## A table of lattice parameter c and degree of spin polarisation near the Fermi level for crystals of space group Fmm2 that contain boron

The lattice parameter c and degree of spin polarisation near the Fermi level of 6 crystals of space group Fmm2 that contain boron were calculated with PBE in Quantum ESPRESSO, and the results are collected in the following table.

```
crystal   c (Å)  degree of spin polarisation (%)
Mn3CoB2  7.1638                            49.94
FeNi3B2  7.0690                            30.82
FePt3B2  7.4601                            44.05
Fe3CoB2  7.1462                            23.83
CoPd3B2  7.5464                            32.74
CoNi3B2  7.0419                            15.67
```

As a rule, though not without exceptions, a larger lattice parameter c goes together with a higher degree of spin polarisation near the Fermi level in this table. One exception is CoPd3B2 compared with Mn3CoB2. Its lattice parameter c of 7.5464 Å exceeds the 7.1638 Å of Mn3CoB2, while its degree of spin polarisation near the Fermi level of 32.74 % is lower than the 49.94 % of Mn3CoB2. The lattice parameter c ranges from 7.0419 Å for CoNi3B2 up to 7.5464 Å for CoPd3B2.